This table covers 8 crystals that contain molybdenum. For each, it gives the shear modulus, elastic constant C12 and elastic constant C11. We calculated them with LDA in Quantum ESPRESSO.

| crystal | structure | shear modulus (GPa) | C12 (GPa) | C11 (GPa) |
|---|---|---|---|---|
| PtWMo2 | P4/mmm | 134.9 | 263.2 | 418.5 |
| RuMoSi | half-Heusler | 82.6 | 198.2 | 317.8 |
| CrWMo2N4 | P-3m1 | 240.9 | 234.0 | 682.4 |
| NaMoSe3 | cubic perovskite | 23.4 | 53.8 | 127.2 |
| AgMo3 | Cu3Au type | 103.2 | 228.6 | 324.2 |
| NaMoO3 | cubic perovskite | 107.3 | 94.0 | 481.9 |
| NiMo3 | Cu3Au type | 92.6 | 251.3 | 334.5 |
| MoTeSe | P-6m2 | 39.0 | 38.8 | 167.7 |

Of all crystals here, PtWMo2 has the highest elastic constant C12, with 263.2 GPa. At the other end is MoTeSe, with 38.8 GPa. Crystals with a higher elastic constant C12 mostly have a higher shear modulus as well. NiMo3 and NaMoO3 break the pattern. The elastic constant C12 is 251.3 GPa for NiMo3 and 94.0 GPa for NaMoO3. The shear modulus is 92.6 GPa for NiMo3 and 107.3 GPa for NaMoO3, so that of NiMo3 is lower.